## Results for crystals of space group Pm-3m: density, bulk modulus and density of states near the Fermi level

This table gives calculated values of the density, bulk modulus and density of states near the Fermi level for 9 crystals of space group Pm-3m. The calculations used PBE and were carried out in SIESTA. The mean atomic mass given in the table is not a result of the calculations. It follows directly from the chemical formula.

```
crystal  density (g/cm³)  bulk modulus (GPa)  mean atomic mass (u)  DOS within 0.2 eV of the Fermi level (states/eV per atom)
Ta4N               15.46              249.20                147.56                                                      0.684
Sc3SnN              4.98              107.38                 53.52                                                      0.613
Sc3SnC              4.72              101.11                 53.12                                                      0.505
S                   3.06               83.94                 32.06                                                      0.468
Mg3GaN              3.20               72.17                 31.33                                                      0.311
Mg3GaC              2.94               62.92                 30.93                                                      0.338
Bi                  9.77               47.38                208.98                                                      0.572
Mg3GaP              2.44               40.57                 34.72                                                      0.550
Mg3GaAs             2.81               33.45                 43.51                                                      0.601
```

Of all the entries, Ta4N shows the highest bulk modulus (249.20 GPa), while Mg3GaAs shows the lowest bulk modulus (33.45 GPa). In general, the density tends to be higher where the bulk modulus is higher. One deviation concerns S and Bi. The bulk modulus is higher for S, at 83.94 GPa against 47.38 GPa, but the density of S, 3.06 g/cm³, is lower than that of Bi, 9.77 g/cm³. A comparison of averages gives a mean bulk modulus of 142.92 GPa for the 3 crystals that contain nitrogen, against 61.56 GPa for all other entries.